We report the distance to the site's neighbours and change in volume per atom of 7 point defects in crystals that contain tin, calculated at the SevenNet-0 level with SevenNet.

```
crystal      crystal structure                      defect  mean distance to neighbours (Å)  change in volume (%)
Cs2SnCl6                 Fm-3m  Sr-doped, cell of 36 atoms                           3.5423                 −0.69
SnPb4Te2Se3                 Cm  Bi-doped, cell of 30 atoms                           3.2466                  0.10
BaSnO3        cubic perovskite   K-doped, cell of 40 atoms                           3.0140                 −0.40
NiCuPdSn                  Pmmm                      25% Ag                           2.7838                  1.35
Sn                     diamond                    3.12% Al                           2.7242                 −1.27
Si2Sn                       Cm                     8.33% C                           2.0889                 −4.98
HfSnO4                  Pmn2_1  Ta-doped, cell of 24 atoms                           2.0293                  0.50
```

Comparison of the distance to the site's neighbours with the change in volume per atom reveals no consistent trend across these crystals. Values of the distance to the site's neighbours range from 2.0293 Å for Ta-doped HfSnO4 to 3.5423 Å for Sr-doped Cs2SnCl6.